**Calculated bulk modulus, transverse speed of sound and volume per atom of crystals of space group Pmm2**

For 11 crystals of space group Pmm2, the bulk modulus, transverse speed of sound and volume per atom were calculated with PET-MAD-S 1.6, using UPET 0.3.1. The results are given in the table below.

| crystal | bulk modulus (GPa) | transverse speed of sound (km/s) | volume per atom (Å³) |
|---|---|---|---|
| Al2B4AsP5 | 121.2 | 5.375 | 14.58 |
| Si3PbC4 | 190.3 | 4.816 | 12.06 |
| AlGaAsN | 107.5 | 3.513 | 16.05 |
| Al2In4AsP5 | 67.7 | 2.849 | 24.28 |
| Si4Ge6SnPb | 65.6 | 2.731 | 23.95 |
| GaIn5SbP5 | 62.0 | 2.456 | 26.09 |
| Zn4TeSe2S | 59.1 | 2.384 | 23.23 |
| GaTlAsP | 60.6 | 2.224 | 25.13 |
| AlInBiP | 53.7 | 2.129 | 28.50 |
| Cu2AgPt | 141.1 | 1.880 | 14.06 |
| Si5Ge2Pb5 | 52.5 | 1.848 | 28.79 |

On the whole, a higher bulk modulus goes together with a smaller volume per atom in this table. The tendency does not hold for every pair. For Al2In4AsP5, the bulk modulus is higher than for Zn4TeSe2S (67.7 GPa and 59.1 GPa), but the volume per atom is larger (24.28 Å³ and 23.23 Å³). The largest volume per atom in the table belongs to Si5Ge2Pb5, at 28.79 Å³, and the smallest to Si3PbC4, at 12.06 Å³. The mean volume per atom is 26.29 Å³ for the 3 crystals that contain indium and 19.73 Å³ for the others.